We calculated the formation energy, band gap, density and lattice parameter a of 8 crystals of space group Im-3m that contain oxygen with LDA in VASP. The results are collected in the table below.

| crystal | formation energy (eV/atom) | band gap (eV) | density (g/cm³) | a (Å) |
|---|---|---|---|---|
| Re3MoO12 | −2.0348 | 0.000 | 6.64 | 7.51 |
| Na4TaNb3O12 | −2.8784 | 1.758 | 5.13 | 7.84 |
| Na4Ta3NbO12 | −2.9384 | 2.045 | 6.32 | 7.85 |
| Ba4ZrHf3O12 | −3.7704 | 3.365 | 8.04 | 8.27 |
| Ba4Zr3TaO12 | −3.5966 | 0.000 | 7.02 | 8.27 |
| Ba4Zr3HfO12 | −3.7208 | 3.188 | 6.92 | 8.30 |
| Ba4Zr3PbO12 | −3.2947 | 2.520 | 6.95 | 8.36 |
| Ba4ZrPb3O12 | −2.4725 | 0.867 | 8.02 | 8.45 |

When the crystals are compared by formation energy, those with a higher formation energy mostly have a smaller band gap. Na4TaNb3O12 and Ba4Zr3TaO12 do not follow this tendency. Na4TaNb3O12 has the higher formation energy (−2.8784 eV/atom against −3.5966 eV/atom), but its band gap is larger (1.758 eV against 0.000 eV).

Compared with measurements, LDA usually underestimates volumes slightly and so overestimates densities slightly.